Using VASP 6.6.1 with PBE, we computed the density and volume per atom of 11 crystals that contain sulfur. The table gives the values.

| crystal | density (g/cm³) | volume per atom (Å³) |
|---|---|---|
| Ga4Tl4Te6SeS (Amm2) | 6.60 | 31.0 |
| Pd2TeS3 (P2_1) | 6.35 | 19.0 |
| MgHg3SeS3 (Pm) | 6.19 | 26.9 |
| Cd3Hg2SeS4 (R3m) | 5.78 | 27.2 |
| In4CdAs4S (R3m) | 5.17 | 29.0 |
| Zn5Cd2SeS6 (R3m) | 4.39 | 22.2 |
| TiSO (half-Heusler) | 3.81 | 13.9 |
| Sc2HgS4 (P-42m) | 3.67 | 27.1 |
| V4AlS8 (F-43m) | 3.53 | 17.6 |
| Si2CSO (Cc) | 2.40 | 16.1 |
| KS (P-62m) | 1.88 | 31.5 |

Across the table, the density gave no clear indication of the volume per atom. Density is the mean atomic mass divided by the volume per atom. With mass in u and volume in Å³, the quotient times 1.6605 gives g/cm³. Of the crystals in the table, KS had the largest volume per atom (31.5 Å³) and TiSO the smallest volume per atom (13.9 Å³). It was not shown by these calculations that all the crystals can be made. Some of them are only on paper.